The table below lists the elastic constant C12, maximum zone-centre phonon frequency without LO shift, band gap and density of 11 crystals of space group P6_3/mmc, calculated with LDA in SIESTA.

| crystal | C12 (GPa) | max. phonon at Γ, no LO shift (cm⁻¹) | band gap (eV) | density (g/cm³) |
|---|---|---|---|---|
| NaAuSe | 101.5 | 179 | 0.00 | 7.696 |
| Sn | 32.5 | 197 | 0.00 | 5.748 |
| Na3As | 20.9 | 224 | 0.18 | 2.551 |
| BaInP | 59.7 | 234 | 0.00 | 5.627 |
| InSe | 25.5 | 236 | 0.21 | 5.660 |
| InS | 29.0 | 302 | 0.72 | 4.837 |
| ScInSe3 | 81.1 | 320 | 0.15 | 5.156 |
| WMoN2 | 268.0 | 600 | 0.00 | 13.051 |
| NaTaO2 | 124.5 | 685 | 1.50 | 9.376 |
| LiTaO2 | 125.0 | 707 | 1.93 | 10.000 |
| LiYO2 | 65.8 | 912 | 3.38 | 3.649 |

A higher density mostly goes with a higher elastic constant C12 in this table. The trend does not hold for every pair. InSe has the higher density (5.660 g/cm³ against 3.649 g/cm³), yet its elastic constant C12 is lower than that of LiYO2 (25.5 GPa against 65.8 GPa). Another counterexample follows from the values for Sn and ScInSe3. The density is 5.748 g/cm³ for Sn and 5.156 g/cm³ for ScInSe3, and the elastic constant C12 is 32.5 GPa for Sn and 81.1 GPa for ScInSe3, so Sn has the higher density but its elastic constant C12 is lower.